# Maximum atomic spin moment and gap between filled and empty levels for point defects in crystals that contain sulfur

The data set covers 9 point defects in crystals that contain sulfur. For each crystal it gives maximum atomic spin moment and gap between filled and empty levels, calculated with PBE using SIESTA. Geometries were taken from a PBEsol relaxation done beforehand.

\begin{tabular}{lrrrr}
\hline
crystal & crystal structure & defect & max. spin moment of an atom (μB) & gap between filled and empty levels (eV) \\
\hline
LiHS & Ama2 & Li vacancy, cell of 47 atoms & 0.4 & 0.735 \\
SiSnSe2S2 & C2 & 25\% Cl & 0.3 & 0.073 \\
CaSO4 & P6\_222 & Ca vacancy, cell of 35 atoms & 0.2 & 0.000 \\
TiNiBi2S6 & R3 & Pb-doped, cell of 40 atoms & 1.1 & 0.000 \\
InCo3SnS2 & R-3m & Co-on-In antisite, cell of 28 atoms & 2.3 & 0.000 \\
Al2CdS4 & I-4 & Al vacancy (site 2 of 2), cell of 34 atoms & 0.6 & 0.162 \\
MgS & P6\_3mc & Mg vacancy (site 2 of 4), cell of 47 atoms & 0.5 & 0.073 \\
Mo2TeSeS2 & – & 8.33\% Fe, sheet & 1.3 & 0.245 \\
NbCu3S4 & P-43m & Nb-on-Cu antisite, cell of 32 atoms & 1.0 & 0.031 \\
\hline
\end{tabular}

No clear trend links gap between filled and empty levels and maximum atomic spin moment in these data.